Values of density of states near the Fermi level and net spin moment per atom obtained for crystals that contain iron

Calculations with WC in FLEUR gave the density of states near the Fermi level and net spin moment per atom of 12 crystals that contain iron, which are collected in the table below. Prior to these calculations, PBEsol had been used to relax the crystal structures.

| crystal | structure | DOS within 0.2 eV of the Fermi level (states/eV per atom) | net moment per atom (μB) |
|---|---|---|---|
| Fe6NiPt | P4/mmm | 1.023 | 2.11 |
| Fe2Ni | CdI2 type | 1.155 | 1.84 |
| MnFe2 | Fmmm | 1.165 | 1.62 |
| FeCoPt | I4mm | 1.116 | 1.55 |
| FeNi | P4/nmm | 0.956 | 1.45 |
| Fe2As | P4/nmm | 0.992 | 1.06 |
| Fe2C | Pnnm | 0.816 | 1.01 |
| LuFe2 | cubic Laves | 0.861 | 0.92 |
| CdFeNiPb | P4mm | 0.854 | 0.65 |
| ZnFeCuMo | P4mm | 0.612 | 0.59 |
| Zn2Fe3Co3C2 | P4mm | 0.721 | 0.51 |
| FeB2 | P6/mmm | 0.645 | 0.21 |

- The net spin moment per atom ranged from 0.21 μB for FeB2 to 2.11 μB for Fe6NiPt.
- On the whole, where the density of states near the Fermi level was higher, the net spin moment per atom was larger too.
- Compared with Fe6NiPt, MnFe2 had a higher density of states near the Fermi level, 1.165 states/eV per atom against 1.023 states/eV per atom, and yet a smaller net spin moment per atom, 1.62 μB against 2.11 μB, contrary to the tendency.
- Averaged over the 4 crystals that contain nickel, the net spin moment per atom was 1.51 μB, and over the remaining ones 0.93 μB.